The table below holds calculated values of effective electron mass, effective hole mass and band gap for 6 crystals of space group Pm. All of them come from rSCAN runs in VASP. The structures come from a prior relaxation with PBE.

```
crystal    electron mass (mₑ)  hole mass (mₑ)  band gap (eV)
YAl3O6                  0.749            2.72          4.023
ScAl3O6                 0.636            2.37          3.484
Al3InO6                 0.363            2.99          2.130
Al3GaO6                 0.352            0.82          3.810
Si2GeSnO8               0.329            1.44          2.656
Al2Ga6P7N               0.203            0.26          1.043
```

A larger effective electron mass tends to go with a larger band gap. ScAl3O6 and Al3GaO6 go against this tendency: ScAl3O6 has the larger effective electron mass (0.636 mₑ against 0.352 mₑ), yet its band gap is smaller (3.484 eV against 3.810 eV). The band gap peaks at 4.023 eV for YAl3O6 and bottoms out at 1.043 eV for Al2Ga6P7N.